## Overview of effective hole mass, band gap and effective electron mass in crystals that contain germanium

For 8 crystals that contain germanium, the effective hole mass, band gap and effective electron mass were calculated with rSCAN in GPAW 26.7.0. The results are given below. Geometries come from a prior relaxation with rev-vdW-DF2.

```
crystal            hole mass (mₑ)  band gap (eV)  electron mass (mₑ)
Ge4Se3S (Pm)                  0.6           0.96               0.252
Ge4Te2SeS (Pm)                0.2           0.41               0.245
Ge2BiSbTe5 (P3m1)             0.1           0.40               0.087
GeO (Pnma)                    0.5           1.61               0.549
Ge3I4Br2 (P-3m1)              1.4           1.39               0.503
Ge3SnSe4 (Pm)                 0.4           0.74               0.228
Ge6Sn2Se5S3 (Pm)              0.3           0.93               0.275
Ge3SnS4 (Pm)                  0.5           1.11               0.255
```

Of the crystals in the table, GeO has the largest effective electron mass, at 0.549 mₑ, and Ge2BiSbTe5 has the smallest effective electron mass, at 0.087 mₑ. Crystals with a larger band gap tend to have a larger effective electron mass as well, though not without exception. The tendency does not hold for Ge4Se3S and Ge6Sn2Se5S3. Although Ge4Se3S has a larger band gap (0.96 eV against 0.93 eV), its effective electron mass is smaller (0.252 mₑ against 0.275 mₑ).